**Computed effective hole mass, static permittivity and electronic permittivity in crystals that contain phosphorus**

Calculations with PBE, performed in the unnamed code, provide the effective hole mass, static permittivity and electronic permittivity of the 11 crystals that contain phosphorus gathered in the following table.

| crystal | structure | hole mass (mₑ) | static relative permittivity | electronic relative permittivity |
|---|---|---|---|---|
| SiPN3 | Amm2 | 0.76 | 9.0 | 4.35 |
| Al5AsP4 | R3m | 0.36 | 10.6 | 8.37 |
| Al2AsP | C2 | 0.29 | 11.0 | 8.78 |
| Al2GaB3P6 | Cm | 0.32 | 11.0 | 9.95 |
| Al3As2P | I-4m2 | 0.27 | 11.1 | 9.00 |
| GaAlP2 | P3m1 | 0.32 | 11.5 | 9.28 |
| K2NaAlAsP | Ima2 | 2.37 | 12.0 | 6.29 |
| Al5In3As2P6 | C2 | 0.25 | 12.1 | 9.56 |
| Y3ZnTlP4 | P-43m | 0.83 | 12.2 | 8.44 |
| Al2InAs2P | Imm2 | 0.20 | 12.7 | 10.18 |
| YPS4 | I-4 | 0.86 | 13.6 | 5.96 |

On the whole, the electronic permittivity is lower where the effective hole mass is larger, although the trend is not strict. Not every pair follows this pattern. Although Al2GaB3P6 has a larger effective hole mass than Al3As2P, 0.32 mₑ versus 0.27 mₑ, its electronic permittivity of 9.95 is higher than that of Al3As2P, which is 9.00. The comparison of K2NaAlAsP with SiPN3 gives a further case of this kind. With an effective hole mass of 2.37 mₑ, K2NaAlAsP lies above SiPN3 at 0.76 mₑ, and still its electronic permittivity (6.29) is higher than that of SiPN3 (4.35). In terms of effective hole mass, the table spans from Al2InAs2P, at 0.20 mₑ, up to K2NaAlAsP, at 2.37 mₑ.